Listed here are 11 crystals of space group C2/m together with their volume per atom and density. The values come from PET-MAD-S 1.6+D3(BJ) calculations run in UPET. The mean atomic mass comes from the formula of each crystal rather than from the calculations.

| crystal | mean atomic mass (u) | volume per atom (Å³) | density (g/cm³) |
|---|---|---|---|
| TiSiO4 | 23.3 | 9.802 | 4.0 |
| TaNO | 70.3 | 13.335 | 8.8 |
| CaV2O6 | 26.4 | 13.693 | 3.2 |
| Sr2InSbN4 | 58.5 | 14.255 | 6.8 |
| ZrO2 | 41.1 | 14.752 | 4.6 |
| ZnPS3 | 38.5 | 19.631 | 3.3 |
| Zr2Hf3S10 | 69.2 | 22.491 | 5.1 |
| ZrHf3Se8 | 104.9 | 25.172 | 6.9 |
| Mg2SnBr6 | 71.9 | 29.271 | 4.1 |
| AlTe | 77.3 | 31.589 | 4.1 |
| Bi2Sb4Te7Se2 | 130.4 | 32.310 | 6.7 |

On the whole, the mean atomic mass and the volume per atom rise together: a higher mean atomic mass mostly goes with a larger volume per atom. The trend does not hold for TaNO and ZnPS3. Although TaNO has a higher mean atomic mass (70.3 u versus 38.5 u), its volume per atom is smaller, at 13.335 Å³ compared with 19.631 Å³. On average, the volume per atom is 12.896 Å³ for the 4 crystals that contain oxygen, and 24.960 Å³ for the rest. Of all entries, TiSiO4 shows the smallest volume per atom, 9.802 Å³, while Bi2Sb4Te7Se2 shows the largest, 32.310 Å³. For TaNO and Zr2Hf3S10, the mean atomic mass is almost the same (70.3 u against 69.2 u), whereas the volume per atom differs clearly (13.335 Å³ against 22.491 Å³).